**Computed volume per atom and density of crystals that contain zinc**

In the following table you will find 12 crystals that contain zinc together with their volume per atom and density. All of these numbers were calculated with PBE in VASP.

<table>
<tr><th>crystal</th><th>volume per atom (Å³)</th><th>density (g/cm³)</th></tr>
<tr><td>ZnRu3N (Pm-3m)</td><td>12.842</td><td>9.9</td></tr>
<tr><td>ZnGeSnO4 (Pmma)</td><td>13.469</td><td>5.6</td></tr>
<tr><td>Cs6ZnSe4 (P6_3mc)</td><td>42.441</td><td>4.2</td></tr>
<tr><td>Mg2Zn (I4/mmm)</td><td>19.687</td><td>3.2</td></tr>
<tr><td>Zn5Te2Se2S (Cm)</td><td>25.092</td><td>5.1</td></tr>
<tr><td>Zn5Co3Ru2 (P-6m2)</td><td>13.203</td><td>8.9</td></tr>
<tr><td>Zn2Hg3Te5 (Imm2)</td><td>33.724</td><td>6.7</td></tr>
<tr><td>ZnFeNiAg (Pmm2)</td><td>13.704</td><td>8.7</td></tr>
<tr><td>MgZn3SeS3 (Amm2)</td><td>21.742</td><td>3.8</td></tr>
<tr><td>Zn3Bi (I4/mmm)</td><td>20.616</td><td>8.2</td></tr>
<tr><td>Zn3Cu7Au2 (P321)</td><td>13.658</td><td>10.5</td></tr>
<tr><td>Zr4Zn2In2NiPd (Amm2)</td><td>19.025</td><td>7.8</td></tr>
</table>

A higher density usually goes with a smaller volume per atom here. Zn2Hg3Te5 and Mg2Zn go against this: with 6.7 g/cm³ against 3.2 g/cm³, Zn2Hg3Te5 has the higher density, while its volume per atom (33.724 Å³) is larger than that of Mg2Zn (19.687 Å³). The mean atomic mass explains why Zn2Hg3Te5 is denser than Mg2Zn despite its larger volume per atom. It is 137.05 u for Zn2Hg3Te5 but only 38.00 u for Mg2Zn. Averaged over the 3 crystals that contain selenium, the volume per atom is 29.758 Å³, compared with 17.770 Å³ for the remaining crystals.